Listed here are 13 films with (110) faces with their surface energy, mean nearest-neighbour distance, density of states near the Fermi level and work function, all calculated at the PBE level using GPAW 26.7.0.

```
crystal        crystal structure    film  surface energy (J/m²)  mean nearest-neighbour distance (Å)  DOS within 0.2 eV of the Fermi level (states/eV per atom)  work function (eV)
KNaAu2(110)               P4/mmm   5.3 Å                   0.22                               3.0557                                                       0.19               2.850
YRuBi(110)          half-Heusler  11.8 Å                   0.87                               2.7761                                                       1.21               3.546
LiAg2Ge(110)             Heusler   6.8 Å                   0.70                               2.7453                                                       0.35               4.182
TiAlAgRu(110)              F-43m   6.6 Å                   1.50                               2.6296                                                       0.76               4.373
TiFe2Mo(110)              P4/mmm   4.2 Å                   2.24                               2.4032                                                       1.02               4.375
Al2Cu(110)          antifluorite  12.3 Å                   1.24                               2.5080                                                       0.40               4.446
MnNiSb(110)         half-Heusler  10.4 Å                   1.20                               2.5042                                                       0.36               4.466
ZnNi(110)                 P4/mmm   7.7 Å                   1.64                               2.4861                                                       0.54               4.472
MnAlNiPd(110)               P4mm   4.2 Å                   1.44                               2.4684                                                       0.55               4.498
FeNi(110)                 P4/nmm   3.5 Å                   2.27                               2.4230                                                       1.24               4.539
Ni4Mo(110)                  I4/m   8.1 Å                   2.51                               2.4697                                                       1.33               4.571
Fe3Si(110)                 Fm-3m   7.9 Å                   2.20                               2.4219                                                       0.93               4.748
V(110)                       bcc  10.6 Å                   2.38                               2.5243                                                       1.71               4.757
```

The mean nearest-neighbour distance generally runs against the surface energy: where one is higher, the other is usually smaller. The tendency does not hold for V(110) against MnAlNiPd(110): the surface energy is higher for V(110) (2.38 J/m² against 1.44 J/m²), whereas its mean nearest-neighbour distance is larger (2.5243 Å against 2.4684 Å).

The tendency also fails for TiAlAgRu(110) and MnNiSb(110), where TiAlAgRu(110) has the higher surface energy, at 1.50 J/m² against 1.20 J/m², while its mean nearest-neighbour distance of 2.6296 Å is larger than the 2.5042 Å of MnNiSb(110). At the top end, KNaAu2(110) reaches a mean nearest-neighbour distance of 3.0557 Å, and at the bottom end TiFe2Mo(110) has 2.4032 Å.